## Computed density and formation energy: crystals that contain tungsten

For 14 crystals that contain tungsten, density and formation energy were calculated with r2SCAN+D3(BJ)-ATM in the unnamed plane-wave code and are tabulated below.

<table>
<tr><th>crystal</th><th>structure</th><th>density (g/cm³)</th><th>formation energy (eV/atom)</th></tr>
<tr><td>W2MoGe6</td><td>C222</td><td>11.13</td><td>0.090</td></tr>
<tr><td>RuWN2</td><td>P3m1</td><td>12.96</td><td>0.055</td></tr>
<tr><td>W2MoSiGe5</td><td>C2</td><td>10.78</td><td>0.034</td></tr>
<tr><td>W2MoSi4Ge2</td><td>C2</td><td>9.67</td><td>-0.178</td></tr>
<tr><td>TiWSi2Ge2</td><td>F222</td><td>8.33</td><td>-0.244</td></tr>
<tr><td>Ir3W</td><td>P6_3/mmc</td><td>21.95</td><td>-0.359</td></tr>
<tr><td>W4Te3Se5</td><td>Pm</td><td>9.17</td><td>-0.404</td></tr>
<tr><td>WSe2</td><td>Pmn2_1</td><td>8.80</td><td>-0.528</td></tr>
<tr><td>ReW3Se3S5</td><td>P3m1</td><td>8.19</td><td>-0.704</td></tr>
<tr><td>HfWCN</td><td>P3m1</td><td>14.50</td><td>-0.717</td></tr>
<tr><td>VWS4</td><td>C2/m</td><td>5.67</td><td>-1.026</td></tr>
<tr><td>Ru3WO8</td><td>Immm</td><td>7.96</td><td>-1.484</td></tr>
<tr><td>Hf2NbWO8</td><td>Cm</td><td>8.16</td><td>-2.974</td></tr>
<tr><td>Ti3WO8</td><td>Immm</td><td>5.93</td><td>-2.999</td></tr>
</table>

Broadly, a crystal with a higher density also has a higher formation energy. Compared with TiWSi2Ge2, HfWCN has a higher density (14.50 g/cm³, 8.33 g/cm³) and still a lower formation energy (-0.717 eV/atom, -0.244 eV/atom).